Calculated density of states near the Fermi level and Fermi velocity for crystals of two elements

This file covers 9 crystals of two elements. Their density of states near the Fermi level and Fermi velocity are results of calculations with RPBE in PySCF 2.15.1, not measured values. All calculations start from structures previously relaxed with PBE. Mean atomic masses are included for reference. They follow from the formula of each crystal.

| crystal | structure | DOS within 0.2 eV of the Fermi level (states/eV per atom) | mean Fermi velocity (×10⁵ m/s) | mean atomic mass (u) |
|---|---|---|---|---|
| NbW | P2_1/m | 0.655 | 6.223 | 138 |
| Si3C | R3m | 0.174 | 6.460 | 24 |
| NbMo | Cmmm | 0.619 | 7.678 | 94 |
| ErSb | rock salt | 8.446 | 0.379 | 145 |
| LaTe | rock salt | 0.591 | 8.112 | 133 |
| SiC | WC type | 0.290 | 10.819 | 20 |
| HfRh3 | Cu3Au type | 0.898 | 4.222 | 122 |
| AlRu | CsCl type | 0.809 | 5.470 | 64 |
| SiPb | rock salt | 0.582 | 13.398 | 118 |

The density of states near the Fermi level ranges from 0.174 states/eV per atom for Si3C to 8.446 states/eV per atom for ErSb. The Fermi velocity and the density of states near the Fermi level broadly move in opposite directions: where the Fermi velocity is higher, the density of states near the Fermi level is usually lower. The tendency does not hold for LaTe and Si3C. Although the Fermi velocity of LaTe is higher (8.112 ×10⁵ m/s compared with 6.460 ×10⁵ m/s), its density of states near the Fermi level, 0.591 states/eV per atom, is higher than that of Si3C, 0.174 states/eV per atom.